For this part of the report, 15 crystals that contain carbon were calculated with revPBE in VASP 6.6.1, and their densities are given in the table. No calculation was needed for the mean atomic mass, as it was obtained from the formula of each crystal.

| crystal | structure | density (g/cm³) | mean atomic mass (u) |
|---|---|---|---|
| Re2C | P6_3/mmc | 18.1 | 128.14 |
| WC | rock salt | 15.3 | 97.93 |
| WC | WC type | 15.3 | 97.93 |
| WC | Cmmm | 13.6 | 97.93 |
| HfC | rock salt | 12.5 | 95.25 |
| Cd2C | antifluorite | 7.5 | 78.94 |
| LuNiC2 | Amm2 | 9.0 | 64.42 |
| ZrC | rock salt | 6.5 | 51.62 |
| Ti3AlC | Pm-3m | 4.1 | 36.52 |
| TiC | rock salt | 4.8 | 29.94 |
| SiC | P6_3mc | 3.1 | 20.05 |
| SiC | zinc blende | 3.1 | 20.05 |
| SiC | wurtzite | 3.1 | 20.05 |
| CaBeBC | P3m1 | 2.4 | 17.98 |
| CO2 | I-42d | 3.0 | 14.67 |

Re2C came out with the highest density, 18.1 g/cm³, and CaBeBC with the lowest density, 2.4 g/cm³. I found that a higher mean atomic mass usually went together with a higher density. This did not hold for Cd2C and LuNiC2. The mean atomic mass of Cd2C was higher, 78.94 u against 64.42 u, yet its density was lower, 7.5 g/cm³ against 9.0 g/cm³. The lower density of Cd2C came from the space its atoms occupied. Its volume per atom was 17.6 Å³, compared with 11.9 Å³ for LuNiC2, and this outweighed the higher atomic mass. The series TiC 4.8 g/cm³, ZrC 6.5 g/cm³, HfC 12.5 g/cm³ replaced one element by the member below it in the same group, and each replacement raised the density.